# Computed volume per atom and shear modulus of crystals that contain phosphorus

For 14 crystals that contain phosphorus I calculated the volume per atom and shear modulus with PBE+D3, running the calculations in SIESTA 5.4.2. The results are in the table that follows.

| crystal | volume per atom (Å³) | shear modulus (GPa) |
|---|---|---|
| K4ZnAsP (R3m) | 35.070 | 7.7 |
| Mg2PI (R3m) | 30.127 | 9.9 |
| Mg2PCl (R3m) | 25.304 | 11.4 |
| Li4PH (I4_1/a) | 13.619 | 15.6 |
| Mg3AsP (Pmm2) | 22.919 | 29.3 |
| In5AsP4 (I-4) | 26.820 | 29.6 |
| AlGaSbP (P3m1) | 25.035 | 36.3 |
| Ga3SbP2 (I-4m2) | 23.549 | 39.6 |
| Al3As2P (Imm2) | 22.457 | 42.7 |
| Ga2AsP (P-4m2) | 22.178 | 44.3 |
| Ga4As3P (P-43m) | 22.880 | 44.7 |
| Ga4AsP3 (P-43m) | 21.500 | 49.5 |
| Al2PN (R3m) | 15.206 | 54.6 |
| B2PN (Cm) | 9.801 | 109.8 |

Of all the crystals here, K4ZnAsP has the largest volume per atom (35.070 Å³), while B2PN has the smallest (9.801 Å³). As a tendency, the volume per atom falls as the shear modulus rises in this table. Ga4As3P and Li4PH go against this: with 44.7 GPa against 15.6 GPa, Ga4As3P has the higher shear modulus, while its volume per atom (22.880 Å³) is larger than that of Li4PH (13.619 Å³).